The table lists the formation energy, density and mean nearest-neighbour distance of 12 crystals of three elements, as calculated at the PET-OMAD-S+D3(BJ) level with UPET. The column for the mean atomic mass is given by the formula and does not depend on the calculations.

```
crystal   structure  formation energy (eV/atom)  density (g/cm³)  mean atomic mass (u)  mean nearest-neighbour distance (Å)
W2SeS3         Pmm2                       -0.91            8.764                  90.5                                2.408
MoTeSe       P6_3mc                       -0.46            8.129                 100.8                                2.572
MoTeSe         Pmma                       -0.47            8.044                 100.8                                2.564
YInN2          R-3m                       -1.00            7.377                  57.9                                2.353
ZnCd3Se4     Pmc2_1                       -0.51            5.801                  89.8                                2.510
CsPbBr3        Pnma                       -1.54            5.619                 116.0                                3.053
YSc6N7         R-3m                       -2.18            4.799                  32.6                                2.236
Sc3AlN4        C2/m                       -1.98            4.426                  27.2                                2.140
Si5SnC6          Cm                       -0.06            4.167                  27.6                                1.888
Si5GeC6        P3m1                       -0.20            3.789                  23.8                                1.882
Al4As3P        Amm2                       -0.39            3.488                  45.5                                2.394
Mg3Al2N4       C2/c                       -1.14            3.211                  20.3                                1.961
```

The extremes of the mean nearest-neighbour distance are given by CsPbBr3 with 3.053 Å at the upper end and by Si5GeC6 with 1.882 Å at the lower end. Crystals with a larger mean nearest-neighbour distance tend to have a higher mean atomic mass as well.

ZnCd3Se4 goes against this: its mean nearest-neighbour distance is larger than that of W2SeS3 (2.510 Å against 2.408 Å), yet its mean atomic mass is lower (89.8 u against 90.5 u). The mean nearest-neighbour distance of W2SeS3, 2.408 Å, is close to that of Al4As3P, 2.394 Å. The mean atomic mass, however, is 90.5 u for W2SeS3 and 45.5 u for Al4As3P.